# Point defects in crystals that contain antimony: maximum shift of a host atom and outward shift of the neighbours

This table gives calculated values of the maximum shift of a host atom and outward shift of the neighbours for 11 point defects in crystals that contain antimony. The calculations used r2SCAN as implemented in VASP.

```json
[
  {"crystal": "ThSbSe", "crystal structure": "P4/nmm", "defect": "Se vacancy, cell of 23 atoms", "max. shift of a host atom (Å)": 0.1, "mean outward shift of neighbours (Å)": 0.0},
  {"crystal": "Mg14SiSb", "crystal structure": "P-6m2", "defect": "Mg vacancy (next to 12 Mg), cell of 31 atoms", "max. shift of a host atom (Å)": 0.1, "mean outward shift of neighbours (Å)": 0.0},
  {"crystal": "AlGaSbAs", "crystal structure": "P3m1", "defect": "As-on-Sb antisite, cell of 36 atoms", "max. shift of a host atom (Å)": 0.1, "mean outward shift of neighbours (Å)": -0.1},
  {"crystal": "Ga3SbAs2", "crystal structure": "Cm", "defect": "Sb-on-As antisite (site 1 of 4), cell of 36 atoms", "max. shift of a host atom (Å)": 0.2, "mean outward shift of neighbours (Å)": 0.1},
  {"crystal": "Ga5InSbAs5", "crystal structure": "P3m1", "defect": "Sb-on-Ga antisite (site 5 of 5), cell of 36 atoms", "max. shift of a host atom (Å)": 0.3, "mean outward shift of neighbours (Å)": 0.3},
  {"crystal": "Al3GaSbN3", "crystal structure": "–", "defect": "Sb vacancy, sheet, cell of 31 atoms", "max. shift of a host atom (Å)": 0.3, "mean outward shift of neighbours (Å)": 0.0},
  {"crystal": "In5Sb2P3", "crystal structure": "R3m", "defect": "P vacancy (site 3 of 3), cell of 29 atoms", "max. shift of a host atom (Å)": 0.5, "mean outward shift of neighbours (Å)": -0.2},
  {"crystal": "Na2Sb4O11", "crystal structure": "R-3c", "defect": "O vacancy (site 3 of 3), cell of 33 atoms", "max. shift of a host atom (Å)": 0.5, "mean outward shift of neighbours (Å)": -0.1},
  {"crystal": "InAlSb2", "crystal structure": "P3m1", "defect": "Sb vacancy (next to 1 Al and 3 In), cell of 35 atoms", "max. shift of a host atom (Å)": 0.6, "mean outward shift of neighbours (Å)": -0.3},
  {"crystal": "Ga5Sb2As3", "crystal structure": "R3m", "defect": "As vacancy (site 3 of 3), cell of 29 atoms", "max. shift of a host atom (Å)": 2.4, "mean outward shift of neighbours (Å)": -0.6},
  {"crystal": "Al4Bi2SbP", "crystal structure": "P3m1", "defect": "Sb vacancy, cell of 31 atoms", "max. shift of a host atom (Å)": 2.8, "mean outward shift of neighbours (Å)": -0.7}
]
```

The outward shift of the neighbours and the maximum shift of a host atom broadly move in opposite directions: where the outward shift of the neighbours is larger, the maximum shift of a host atom is mostly smaller. The Sb-on-Ga antisite in Ga5InSbAs5 and the As-on-Sb antisite in AlGaSbAs go against this tendency. The outward shift of the neighbours of the Sb-on-Ga antisite in Ga5InSbAs5 is larger (0.3 Å against -0.1 Å), while its maximum shift of a host atom is larger: 0.3 Å against 0.1 Å. The Sb-on-As antisite in Ga3SbAs2 and the Se vacancy in ThSbSe also go against the trend. The Sb-on-As antisite in Ga3SbAs2 has the larger outward shift of the neighbours of the two, 0.1 Å against 0.0 Å, and still its maximum shift of a host atom is larger, with 0.2 Å for the Sb-on-As antisite in Ga3SbAs2 and 0.1 Å for the Se vacancy in ThSbSe. The outward shift of the neighbours ranges from -0.7 Å for the Sb vacancy in Al4Bi2SbP to 0.3 Å for the Sb-on-Ga antisite in Ga5InSbAs5.